The table below lists the density of states near the Fermi level and density of 14 crystals that contain titanium, all calculated with PBE in VASP.

| crystal | DOS within 0.2 eV of the Fermi level (states/eV per atom) | density (g/cm³) |
|---|---|---|
| TiAl6W (C2/m) | 0.25 | 5.3 |
| Ti4AlInC2 (P-6m2) | 0.33 | 5.1 |
| TiSiGe (C2/c) | 0.37 | 5.4 |
| ZrHf2TiN4 (Cmmm) | 0.37 | 10.1 |
| HfTiNbN3 (P3m1) | 0.41 | 9.3 |
| Ti2PdPtGe4 (Pm) | 0.48 | 8.4 |
| YTiO3 (P6_3/mmc) | 0.52 | 4.8 |
| TiPd2PtSi4 (Pm) | 0.55 | 7.7 |
| Zr3Ti3In2C2 (P-4m2) | 0.66 | 6.4 |
| LaTiSi2 (Pmc2_1) | 0.78 | 4.8 |
| Ti2AlGa (Pmmm) | 0.84 | 5.0 |
| TiCr2Ga6 (C222) | 0.85 | 6.6 |
| TiNb3Co4 (P4/mmm) | 0.91 | 8.2 |
| Ti2AlRu (P4/mmm) | 1.02 | 6.1 |

Whatever connection there may be between density of states near the Fermi level and density, it does not show up in these numbers. Ti2AlRu tops the list for density of states near the Fermi level with 1.02 states/eV per atom, while TiAl6W comes last with 0.25 states/eV per atom.